Crystals that contain nitrogen and their transverse speed of sound, effective electron mass and bulk modulus

For 12 crystals that contain nitrogen, the table gives the transverse speed of sound, effective electron mass and bulk modulus. The calculations used PBEsol as implemented in Quantum ESPRESSO 7.5.

```
crystal              transverse speed of sound (km/s)  electron mass (mₑ)  bulk modulus (GPa)
YAl2InN4 (I-4)                                   3.42                0.25                 156
ScAl2InN4 (P4mm)                                 5.15                0.26                 208
ZrSi4GeN8 (F-43m)                                5.27                0.30                 260
Y2ScGaN4 (R-3m)                                  3.83                0.30                 188
ScAl2GaN4 (P-42m)                                4.37                0.31                 181
YScGaN3 (P3m1)                                   3.71                0.35                 193
Sc2GaN3 (Immm)                                   4.95                0.36                 213
Sc2AlGaN4 (R3m)                                  5.33                0.37                 225
AlN (rock salt)                                  7.52                0.39                 263
Ca2NCl (R-3m)                                    3.80                0.57                  64
Li2CN2 (I4/mmm)                                  3.20                0.74                  52
HfNF (half-Heusler)                              2.95                1.08                 226
```

No clear relation between the effective electron mass and the transverse speed of sound is apparent in these data. The effective electron mass ranges from 0.25 mₑ for YAl2InN4 to 1.08 mₑ for HfNF. For the 6 crystals that contain scandium, the mean effective electron mass is 0.33 mₑ, against 0.56 mₑ for the rest.

These calculations do not show whether all of these crystals can be made. Some exist only on paper.